For 7 crystals that contain carbon, the density of states near the Fermi level, mean nearest-neighbour distance and density were calculated with PBE, using the unnamed code. The results are given in the following table. Mean atomic masses follow from the formulas alone and are not part of the computed results.

```
crystal           DOS within 0.2 eV of the Fermi level (states/eV per atom)  mean nearest-neighbour distance (Å)  density (g/cm³)  mean atomic mass (u)
Ni8CN (Fm-3m)                                                           1.6                                2.019            7.906                  49.6
Ti3WCN (Imm2)                                                           0.4                                2.052            7.593                  58.9
ZrTa2CN2 (Pm)                                                           0.4                                2.123           10.990                  82.2
TaWMoC3 (P3m1)                                                          0.4                                2.190           12.842                  82.8
TaW2Mo2C5 (P3m1)                                                        0.3                                2.201           12.455                  80.1
Ge2PbC (P-6m2)                                                          0.1                                2.204            6.965                  91.1
Zr2SiC (Pmmn)                                                           0.3                                2.379            5.683                  55.6
```

- A higher density of states near the Fermi level mostly goes together with a smaller mean nearest-neighbour distance in this table.
- One departure from this concerns Zr2SiC and Ge2PbC. Although the density of states near the Fermi level of Zr2SiC is higher, at 0.3 states/eV per atom against 0.1 states/eV per atom, its mean nearest-neighbour distance is larger, at 2.379 Å against 2.204 Å.
- The largest mean nearest-neighbour distance in the table is that of Zr2SiC, at 2.379 Å, and the smallest is that of Ni8CN, at 2.019 Å.

Densities from PBE are usually slightly low, because the volumes come out slightly larger than measured. The calculations do not establish that every one of these crystals can be produced. Some of them exist only on paper.